Point defects in crystals that contain lanthanum, calculated outward shift of the neighbours, maximum shift of a host atom and defect formation energy

The table lists the outward shift of the neighbours, maximum shift of a host atom and defect formation energy of 10 point defects in crystals that contain lanthanum, calculated with PET-OMat-S in UPET.

| crystal | crystal structure | defect | mean outward shift of neighbours (Å) | max. shift of a host atom (Å) | defect formation energy (eV) |
|---|---|---|---|---|---|
| LaYGeO5 | Pc | Ge vacancy (site 1 of 2), cell of 31 atoms | 0.36 | 0.948 | 8.673 |
| LaAlH6 | R-3m | La vacancy, cell of 63 atoms | 0.12 | 0.194 | 8.561 |
| La4BiSb | I4mm | Sb vacancy, cell of 29 atoms | 0.04 | 0.092 | 4.098 |
| SrLa2P2Cl2 | Cc | La vacancy (site 2 of 2), cell of 27 atoms | 0.01 | 0.910 | 3.697 |
| LaYNb2O8 | C2 | La-on-Nb antisite (site 2 of 2), cell of 24 atoms | 0.40 | 0.488 | 3.192 |
| LaAu2 | Imma | La vacancy, cell of 23 atoms | −0.01 | 0.236 | 2.893 |
| LaAl2Ge2 | P-3m1 | La vacancy, −1.5% biaxial strain in the (0001) plane, cell of 44 atoms | −0.08 | 0.086 | 2.728 |
| LaPd3 | Cu3Au type | La vacancy, cell of 31 atoms | −0.08 | 0.085 | 1.664 |
| LaB4C2 | Amm2 | B vacancy (5-fold site), cell of 27 atoms | 0.07 | 0.248 | 0.644 |
| La2Sb | I4/mmm | La vacancy (8-fold site), cell of 29 atoms | −0.17 | 0.466 | −0.975 |

In most cases, the crystal with the higher defect formation energy also has the larger outward shift of the neighbours. An exception: the defect formation energy of the La vacancy in LaAu2 is higher than that of the B vacancy in LaB4C2 (2.893 eV against 0.644 eV), but its outward shift of the neighbours is smaller (−0.01 Å against 0.07 Å). Likewise, the La vacancy in LaAlH6 has a higher defect formation energy than the La-on-Nb antisite in LaYNb2O8 (8.561 eV compared with 3.192 eV), whereas its outward shift of the neighbours is smaller (0.12 Å compared with 0.40 Å).

Defect energies are given for neutral defects, with atoms exchanged with the pure elements.